**Density of states near the Fermi level, substitution energy and change in volume per atom computed for point defects in crystals that contain germanium**

This table contains calculated values of the density of states near the Fermi level, substitution energy and change in volume per atom for 15 point defects in crystals that contain germanium. The calculations were made with PBEsol in the unnamed plane-wave code.

```
crystal	crystal structure	defect	DOS within 0.4 eV of the Fermi level (states/eV per atom)	substitution energy (eV)	change in volume (%)
Ge9Sn	R3m	Si-doped, cell of 30 atoms	0.1	0.089	-0.5
Ge7Sn	R3m	Ga-doped, cell of 32 atoms	0.1	-0.054	-0.3
Si5Ge3C2	Cm	As-doped, cell of 30 atoms	0.1	-0.079	-0.3
Cu2GeS3	Imm2	Br-doped, cell of 30 atoms	0.2	0.882	2.4
Ge2Sn3	R-3m	As-doped, cell of 30 atoms	0.2	0.242	0.6
IrGe4	P3_121	Ru-doped, cell of 30 atoms	0.3	0.373	-0.1
NiPdGe	P4/nmm	As-doped, cell of 24 atoms	0.3	0.526	0.4
Co3NiSi3Ge	R3	Cu-doped, cell of 32 atoms	0.3	-0.063	-0.6
RhGe	P2_13	As-doped, cell of 32 atoms	0.3	0.654	0.7
NiPt5SiGe3	Amm2	Sn-doped, cell of 30 atoms	0.4	0.332	1.4
Ni8Si3Ge	Pm	Ti-doped, cell of 24 atoms	0.5	0.480	2.4
Ti8Si7Ge	C2/m	Ga-doped, cell of 32 atoms	0.6	0.241	0.4
FeGe	P2_13	Mn-doped, cell of 32 atoms	0.8	0.023	0.4
FeCo2Ge	Heusler	Al-doped, cell of 32 atoms	1.0	-0.844	-0.1
V3Ge	Pm-3n	As-doped, cell of 32 atoms	1.2	-0.536	-0.2
```

For these crystals, the change in volume per atom shows no clear dependence on the density of states near the Fermi level. The 3 crystals that contain tin have a mean density of states near the Fermi level of 0.1 states/eV per atom, the others one of 0.5 states/eV per atom.

The energies listed are for neutral defects. Atoms are taken as exchanged with the pure elements.